For 13 crystals of three elements, the band gaps given below were calculated at the LDA level using Quantum ESPRESSO. Prior to these calculations, all structures were relaxed using PBE. The mean atomic mass requires no calculation beyond the formula and is given for reference. Band gaps calculated with LDA are usually smaller than measured values.

| crystal | structure | mean atomic mass (u) | band gap (eV) |
|---|---|---|---|
| AlPt2O4 | spinel | 68.73 | 0.0 |
| Cu2AgIr | P2/m | 106.80 | 0.0 |
| GeSn2Pb | P3m1 | 129.31 | 0.0 |
| Ni3IrSi4 | R3 | 60.08 | 0.0 |
| ZrGeO4 | P-4m2 | 37.98 | 0.8 |
| SiSnC2 | R3m | 42.70 | 1.0 |
| AlGa2P3 | Imm2 | 43.23 | 1.5 |
| MgZnO2 | R3m | 30.42 | 1.6 |
| AlInO3 | R3c | 37.96 | 2.2 |
| YTaO4 | P2/c | 55.64 | 4.0 |
| MgSiO3 | R3c | 20.08 | 5.1 |
| AlBO3 | R-3c | 17.16 | 5.6 |
| SrCaF4 | R-3m | 33.95 | 6.4 |

In general, the mean atomic mass is lower where the band gap is larger, although the trend is not strict. The tendency does not hold for YTaO4 compared with ZrGeO4. Although the band gap of YTaO4 is larger, 4.0 eV as opposed to 0.8 eV, its mean atomic mass of 55.64 u is higher than the 37.98 u of ZrGeO4.